Computed shear modulus and Fermi velocity for crystals that contain rhodium

The table below holds the shear modulus and Fermi velocity of 6 crystals that contain rhodium, obtained from PBE calculations performed in Quantum ESPRESSO 7.5.

```
crystal   structure  shear modulus (GPa)  mean Fermi velocity (×10⁵ m/s)
LiIn2Rh     Heusler                 37.5                           8.768
Al3Rh    Cu3Au type                 44.3                           5.920
Al2CuRh      P4/mmm                 64.9                           7.186
FeRh      CsCl type                 78.6                           3.002
MnRh      CsCl type                 86.5                           3.888
NbRh3    Cu3Au type                148.6                           5.072
```

Crystals with a higher shear modulus tend to have a lower Fermi velocity. Compared with FeRh, NbRh3 has a higher shear modulus, 148.6 GPa against 78.6 GPa, and nevertheless a higher Fermi velocity, 5.072 ×10⁵ m/s against 3.002 ×10⁵ m/s. NbRh3 has the highest shear modulus in the table at 148.6 GPa, while LiIn2Rh has the lowest at 37.5 GPa.